## Calculated mean nearest-neighbour distance and density of crystals that contain oxygen

Calculations with CHGNet 0.3.0 in the chgnet package provided the mean nearest-neighbour distance and density of the 10 crystals that contain oxygen in the table. Unlike the other columns, the mean atomic mass was derived from the formula.

```
crystal	mean nearest-neighbour distance (Å)	mean atomic mass (u)	density (g/cm³)
ZrSiO4 (I4_1/amd)	1.728	30.6	4.5
SrCaTi2O6 (I-42m)	2.085	31.9	4.5
GeO2 (P4_12_12)	1.764	34.9	3.8
Ni2CuO4 (spinel)	1.937	35.0	5.8
SnSiO4 (P312)	1.770	35.1	2.9
SrTiO3 (I4/mcm)	2.118	36.7	5.0
CdCoO2 (P4/mmm)	2.271	50.8	7.1
La2NiO4 (I4/mmm)	2.227	57.2	6.5
Nd2CoO4 (I4/mmm)	2.121	58.8	7.3
YCd4PO4 (P4/mmm)	2.349	63.4	6.3
```

Among the listed crystals, the mean nearest-neighbour distance is largest for YCd4PO4 (2.349 Å) and smallest for ZrSiO4 (1.728 Å). The mean nearest-neighbour distance tends to increase with the mean atomic mass: crystals whose mean atomic mass is higher mostly have a larger mean nearest-neighbour distance. Compared with SrCaTi2O6, SnSiO4 has a higher mean atomic mass (35.1 u against 31.9 u) and nevertheless a smaller mean nearest-neighbour distance (1.770 Å against 2.085 Å).